## Crystals that contain iron: maximum atomic spin moment and band gap on the k-point mesh

Using VASP at the r2SCAN level, we obtain the maximum atomic spin moment and band gap on the k-point mesh for 10 crystals that contain iron. The table below summarizes them. All structures enter these calculations after a prior relaxation with PBE+U. Gaps under 0.1 eV are given as zero. The formula of each crystal fixes its mean atomic mass, so this column is not a computed result.

\begin{tabular}{lrrrr}
\hline
crystal & structure & mean atomic mass (u) & max. spin moment of an atom (μB) & gap on the k-point mesh (eV) \\
\hline
FeCu4F7 & F-43m & 36.92 & 4.12 & 0.60 \\
TiFeSbO6 & P4\_2nm & 35.72 & 4.16 & 1.53 \\
GaFeBiO4 & Imma & 56.93 & 3.65 & 0.00 \\
RbK2Fe2O4 & Fdd2 & 37.71 & 3.94 & 0.30 \\
Ca6MnFe3O12 & C2 & 29.77 & 4.04 & 0.61 \\
Fe3CoSb8O16 & C222 & 52.02 & 3.64 & 0.21 \\
K2Fe3SnF12 & C2/m & 32.91 & 3.71 & 0.00 \\
Cs2Fe2As2O7 & Imm2 & 49.18 & 3.95 & 2.41 \\
Cs2ZrFe3F12 & C2/m & 41.81 & 3.70 & 0.00 \\
Mg3FeIrO6 & R-3c & 37.91 & 4.02 & 1.17 \\
\hline
\end{tabular}

For the 3 crystals that contain fluorine, the band gap on the k-point mesh averages 0.20 eV. The remaining crystals average 0.89 eV. The table shows a general tendency for the maximum atomic spin moment to rise as the band gap on the k-point mesh rises. Compare Cs2Fe2As2O7 with FeCu4F7. The band gap on the k-point mesh of Cs2Fe2As2O7 is larger (2.41 eV against 0.60 eV), while its maximum atomic spin moment is smaller (3.95 μB against 4.12 μB).